## The minimum direct gaps of crystals that contain oxygen

Calculations with sX-LDA in VASP gave the minimum direct gaps of 9 crystals that contain oxygen. These values are collected in the table. The structures used here come from an earlier relaxation with HSE06. The mean atomic mass comes from the formula alone. No calculation is needed for it.

\begin{tabular}{lrrr}
\hline
crystal & structure & minimum direct gap (eV) & mean atomic mass (u) \\
\hline
In2CdSiO6 & R-3 & 2.91 & 46.61 \\
Sr3Al2O6 & I4/mmm & 3.69 & 37.53 \\
ZnO & rock salt & 3.80 & 40.69 \\
YVO4 & I4\_1/a & 4.50 & 33.97 \\
Lu2CdSiO6 & R-3 & 5.10 & 58.64 \\
Y2CdSiO6 & R-3 & 5.37 & 41.43 \\
La2CdSiO6 & R-3 & 5.71 & 51.43 \\
YTaO4 & P2/c & 5.78 & 55.64 \\
LaLuO3 & Pnma & 6.32 & 72.38 \\
\hline
\end{tabular}

Where the minimum direct gap is larger, the mean atomic mass is mostly higher too. YVO4 is an exception. Its minimum direct gap is larger than that of In2CdSiO6, 4.50 eV against 2.91 eV. Yet its mean atomic mass is lower, 33.97 u against 46.61 u. The minimum direct gap is largest for LaLuO3 and smallest for In2CdSiO6. The values are 6.32 eV and 2.91 eV.